The table lists the mean nearest-neighbour distance and surface energy of 10 films with (11-20) faces that contain hafnium, as calculated at the PET-OMat-S level with UPET 0.3.1.

```
crystal	crystal structure	film	mean nearest-neighbour distance (Å)	surface energy (J/m²)
ZrHfN2(11-20)	P-6m2	7.9 Å	2.15	1.943
ZrHf3(11-20)	P-6m2	4.8 Å	2.95	1.684
ZrHf(11-20)	WC type	9.5 Å	3.07	1.753
BaHfCCl(11-20)	R3m	7.1 Å	2.36	0.549
BaHfS3(11-20)	P3m1	8.9 Å	2.56	-0.031
ZrHfC2(11-20)	R-3m	8.3 Å	2.24	3.205
HfNbN2(11-20)	P-3m1	4.5 Å	2.06	2.058
HfGa(11-20)	WC type	9.4 Å	2.75	1.202
HfTiVN3(11-20)	P3m1	9.2 Å	2.03	2.260
Hf4Al2CN(11-20)	P-3m1	4.8 Å	2.30	2.054
```

Among the crystals listed, the surface energy is highest for ZrHfC2(11-20), at 3.205 J/m², and lowest for BaHfS3(11-20), at −0.031 J/m². A tendency is observed for the mean nearest-neighbour distance to be smaller where the surface energy is higher. Not every pair fits. For ZrHf(11-20) the surface energy is 1.753 J/m² and the mean nearest-neighbour distance is 3.07 Å. For BaHfCCl(11-20) they are 0.549 J/m² and 2.36 Å. The mean nearest-neighbour distance of ZrHf(11-20) is larger, although its surface energy is higher. An exception is likewise recorded for ZrHf3(11-20) relative to BaHfS3(11-20). The higher surface energy belongs to ZrHf3(11-20), at 1.684 J/m² against −0.031 J/m², yet a mean nearest-neighbour distance of 2.95 Å is obtained for ZrHf3(11-20), which is larger than the 2.56 Å of BaHfS3(11-20). For the 4 entries that contain zirconium, the surface energy averages 2.146 J/m². The remaining entries average 1.349 J/m².